This table summarizes calculated values of Poisson's ratio, volume per atom and bulk modulus for 6 crystals that contain chlorine. Each value comes from r2SCAN+D3(BJ), as implemented in the unnamed code.

```
crystal        structure  Poisson's ratio  volume per atom (Å³)  bulk modulus (GPa)
Hg3Bi2S2Cl8         C2/m            0.336                  26.7               31.34
Hg3BiSbS2Cl8          Cm            0.325                  26.6               28.52
Hg3Sb2S2Cl8         C2/m            0.311                  26.6               25.32
HgH4C3NCl2           P-1            0.299                  13.7               13.00
CuH12C4N20Cl2       P4nc            0.285                   9.9               21.70
KNa2Cl3             Immm            0.263                  24.5               25.27
```

On the whole, the Poisson's ratio is higher where the volume per atom is larger, although the trend is not strict. Not every pair follows this pattern. Although KNa2Cl3 has a larger volume per atom than HgH4C3NCl2, 24.5 Å³ versus 13.7 Å³, its Poisson's ratio of 0.263 is lower than that of HgH4C3NCl2, which is 0.299.